Computed minimum optical phonon frequency, bulk modulus and shear modulus of crystals of space group R3m

The table lists 7 crystals of space group R3m with their minimum optical phonon frequency, bulk modulus and shear modulus. All values were calculated with PET-MAD-S 1.6 in UPET 0.3.1.

| crystal | min. optical phonon at Γ (cm⁻¹) | bulk modulus (GPa) | shear modulus (GPa) |
|---|---|---|---|
| TiTa3C3 | 75 | 238 | 136.2 |
| NbMoSiC | 184 | 220 | 85.6 |
| InBSbP | 75 | 77 | 48.0 |
| In5AsN4 | 37 | 110 | 38.4 |
| Al2InBAs4 | 46 | 71 | 38.0 |
| Al3In2SbAs4 | 34 | 59 | 29.9 |
| Hg5Te2Se2S | 15 | 43 | 12.7 |

At the top of the range lies TiTa3C3, with a shear modulus of 136.2 GPa. At the bottom lies Hg5Te2Se2S, with 12.7 GPa. A trend is visible. Crystals with a higher bulk modulus mostly show a higher shear modulus. Compare In5AsN4 and InBSbP. The bulk modulus of In5AsN4 is higher, at 110 GPa against 77 GPa. Yet its shear modulus is lower: 38.4 GPa against 48.0 GPa. On average, the shear modulus is 38.6 GPa for the 4 crystals that contain indium, and 78.2 GPa for the rest.